Overview of crystals that contain carbon with calculated bulk modulus, elastic constant C11 and elastic constant C44

This table gives calculated values, not measured ones: the bulk modulus, elastic constant C11 and elastic constant C44 of 11 crystals that contain carbon, obtained with MACE-MPA-0 in MACE 0.3.16.

```
crystal      structure  bulk modulus (GPa)  C11 (GPa)  C44 (GPa)
Rb4CuIrC4        P-3m1               36.32      40.67       4.91
ScCoBC            P4mm              172.69     277.58      17.08
Ga2CO             P3m1              116.47     190.33      40.87
Mg2Co3Cu3C2      P-4m2              160.47     284.00      44.23
Si8Ge7C          F-43m               67.76     100.70      47.36
VCrCN           P4/mmm              282.33     479.45     109.71
ZrMoCN             R3m              227.47     361.83     116.46
Si4GeC5           P3m1              205.89     432.39     122.30
Hf3TiC4          Pm-3m              267.72     553.48     186.98
VWC2             P-3m1              430.87     694.76     215.07
NbVBC              R3m              280.23     472.64     215.09
```

The highest elastic constant C44 belongs to NbVBC (215.09 GPa), the lowest to Rb4CuIrC4 (4.91 GPa). A higher elastic constant C44 tends to go with a higher elastic constant C11 in this table. Counter to this tendency, the elastic constant C11 of Si8Ge7C (100.70 GPa) is lower than that of ScCoBC (277.58 GPa), even though the elastic constant C44 of Si8Ge7C is higher (47.36 GPa vs 17.08 GPa). Averaged over the 3 crystals that contain vanadium, the elastic constant C44 is 179.96 GPa, compared with 72.52 GPa for the rest.

Whether each of these crystals can actually be made lies outside what such calculations show, and some exist only on paper.